The values in this table come from vdW-DF-cx calculations in SIESTA and cover the ionisation energy, layer spacing, mean nearest-neighbour distance and minimum direct gap of 6 sheets that contain molybdenum.

| crystal | form | ionisation energy (eV) | layer spacing (Å) | mean nearest-neighbour distance (Å) | minimum direct gap (eV) |
|---|---|---|---|---|---|
| MoTe2 | 3 layers | 4.858 | 7.03 | 2.744 | 1.042 |
| MoTeSe | 4 layers | 4.225 | 6.69 | 2.624 | 1.238 |
| MoS2 | parallel, S over S | 5.746 | 6.79 | 2.411 | 1.780 |
| WMoS4 | 2 layers | 5.343 | 6.11 | 2.411 | 1.664 |
| ZrMo2O8 | 2 layers | 8.683 | 5.77 | 1.798 | 3.085 |
| MoO3 | 2 layers | 8.358 | 7.08 | 1.779 | 2.402 |

Ranking the crystals by minimum direct gap and by ionisation energy gives broadly similar orders, with a larger minimum direct gap usually meaning a higher ionisation energy. The tendency does not hold between MoTeSe and MoTe2: the minimum direct gap is 1.238 eV for MoTeSe and 1.042 eV for MoTe2, but the ionisation energy is 4.225 eV for MoTeSe and 4.858 eV for MoTe2, so MoTeSe has the lower ionisation energy.